This entry collects density, formation energy and mean nearest-neighbour distance for 7 crystals that contain vanadium. The values come from PBE calculations carried out in VASP 6.6.1. No calculation is needed for the mean atomic mass, which is determined by the formula.

```json
[
  {"crystal": "VNi3N (Pm-3m)", "density (g/cm³)": 7.3, "mean atomic mass (u)": 48.2, "formation energy (eV/atom)": 0.099, "mean nearest-neighbour distance (Å)": 2.054},
  {"crystal": "Nb4VC2N3 (P-6m2)", "density (g/cm³)": 7.5, "mean atomic mass (u)": 48.9, "formation energy (eV/atom)": -0.779, "mean nearest-neighbour distance (Å)": 2.199},
  {"crystal": "TiVCN (P4/mmm)", "density (g/cm³)": 5.5, "mean atomic mass (u)": 31.2, "formation energy (eV/atom)": -0.986, "mean nearest-neighbour distance (Å)": 2.089},
  {"crystal": "TaNbVN3 (P-6)", "density (g/cm³)": 9.4, "mean atomic mass (u)": 61.1, "formation energy (eV/atom)": -1.085, "mean nearest-neighbour distance (Å)": 2.064},
  {"crystal": "Li2VOsO6 (R3)", "density (g/cm³)": 5.9, "mean atomic mass (u)": 35.1, "formation energy (eV/atom)": -1.789, "mean nearest-neighbour distance (Å)": 1.914},
  {"crystal": "Li5V4O8 (F-43m)", "density (g/cm³)": 4.1, "mean atomic mass (u)": 21.6, "formation energy (eV/atom)": -2.085, "mean nearest-neighbour distance (Å)": 1.978},
  {"crystal": "HfTi2VO8 (Pm)", "density (g/cm³)": 3.6, "mean atomic mass (u)": 37.8, "formation energy (eV/atom)": -2.966, "mean nearest-neighbour distance (Å)": 1.846}
]
```

In terms of mean nearest-neighbour distance, Nb4VC2N3 comes top with 2.199 Å and HfTi2VO8 bottom with 1.846 Å. There is a broad tendency for the mean nearest-neighbour distance and the formation energy to rise together, with some exceptions. The tendency does not hold for TiVCN and VNi3N. Although TiVCN has a larger mean nearest-neighbour distance (2.089 Å, against 2.054 Å for VNi3N), its formation energy of −0.986 eV/atom is lower than the 0.099 eV/atom of VNi3N.

Calculations of this kind do not show whether all of these crystals can be made, and some exist only on paper.